This table holds the density and mean nearest-neighbour distance for 12 crystals of three elements. None of it is measured: the numbers were computed with LDA, using VASP. The mean atomic mass is not a calculated result. It follows directly from the formula. Keep in mind that volumes from LDA are usually slightly smaller than measured ones, which makes the densities slightly too high.

```
crystal           structure  density (g/cm³)  mean nearest-neighbour distance (Å)  mean atomic mass (u)
SrPtAs             P6_3/mmc              8.7                                2.718                   119
LaGa3Au               I-4m2              9.4                                2.650                   109
CoSb6Se2              P-62m              7.6                                2.834                   105
Hf3Ni2Si3              Cmcm             10.5                                2.416                    92
SrPbO2                 P4mm              8.1                                2.345                    82
Co2CuSn             Heusler             10.2                                2.511                    75
NaErS2                 R-3m              5.1                                2.711                    64
Y4As2O3               P-6m2              5.7                                2.404                    61
MgHfN2                 P3m1              8.0                                2.053                    58
KBaH3      cubic perovskite              3.1                                2.470                    36
ZrTiO4                 Cmmm              5.0                                1.970                    34
GaNO4                P3_121              4.3                                1.447                    25
```

Where the mean atomic mass is higher, the mean nearest-neighbour distance is usually larger too. An exception to watch for is Hf3Ni2Si3. Its mean atomic mass of 92 u is above the 64 u of NaErS2, and still its mean nearest-neighbour distance (2.416 Å) is smaller than that of NaErS2 (2.711 Å).